Here are calculated values for 13 crystals of space group I4/mmm, covering densities of states near the Fermi level, obtained with PBE using FLEUR MaX-R8.1. The geometries used here come from an earlier relaxation with PBEsol. Unlike the other columns, the mean atomic mass is simply worked out from the formula.

\begin{tabular}{lrr}
\hline
crystal & DOS within 0.2 eV of the Fermi level (states/eV per atom) & mean atomic mass (u) \\
\hline
In2TeO2 & 0.199 & 77.85 \\
HgSn4S5 & 0.223 & 83.57 \\
HfTa3C4 & 0.282 & 96.17 \\
ZrTa2C3 & 0.298 & 81.53 \\
NbGe2 & 0.304 & 79.39 \\
AlAg3 & 0.313 & 87.65 \\
YIr2Si2 & 0.341 & 105.90 \\
LuAg2 & 0.361 & 130.24 \\
Au3IBr2 & 0.394 & 146.27 \\
Hf2Ti2VN5 & 0.485 & 57.37 \\
TiSi2 & 0.765 & 34.68 \\
Ta2AlRu & 0.953 & 122.49 \\
TaAl2Co & 0.985 & 73.46 \\
\hline
\end{tabular}

There is no obvious connection between the mean atomic mass and the density of states near the Fermi level across these crystals. TaAl2Co has the highest density of states near the Fermi level in the table at 0.985 states/eV per atom, while In2TeO2 has the lowest at 0.199 states/eV per atom.